**The effective electron mass and minimum direct gap of crystals that contain strontium compared**

For this exercise we take 11 crystals that contain strontium and tabulate their effective electron mass and minimum direct gap, values that were calculated with mBJ using VASP 6.6.1. We start from structures that had already been relaxed with r2SCAN. Only the mean atomic mass does not stem from the calculations, since the formula already determines it.

```
crystal	structure	electron mass (mₑ)	minimum direct gap (eV)	mean atomic mass (u)
BaSr2Ti3O9	P-3m1	0.782	2.97	40
Sr3Nb2O8	R-3m	1.924	5.71	44
Sr2Cl2O	Cmmm	0.821	4.96	52
Sr2SnPbO6	Fm-3m	0.168	1.05	60
CsSrCl3	cubic perovskite	0.792	7.55	65
Sr2HfPbO6	Fm-3m	0.434	3.97	66
NaSrHfNbO6	F-43m	0.679	3.59	48
SrAl2PbO6	R32	0.437	0.62	44
BaSr2Hf3O9	P-3m1	0.556	5.38	66
Sr6BiSbN2	Fm-3m	0.270	0.85	88
SrZrAl2O6	R32	1.540	4.15	33
```

The effective electron mass is largest for Sr3Nb2O8, at 1.924 mₑ, and smallest for Sr2SnPbO6, at 0.168 mₑ. The effective electron mass and the minimum direct gap tend to rise together: where the effective electron mass is larger, the minimum direct gap is usually larger too. A case that runs against it is BaSr2Ti3O9, whose effective electron mass of 0.782 mₑ exceeds the 0.434 mₑ of Sr2HfPbO6, while its minimum direct gap of 2.97 eV is smaller than the value for Sr2HfPbO6, 3.97 eV.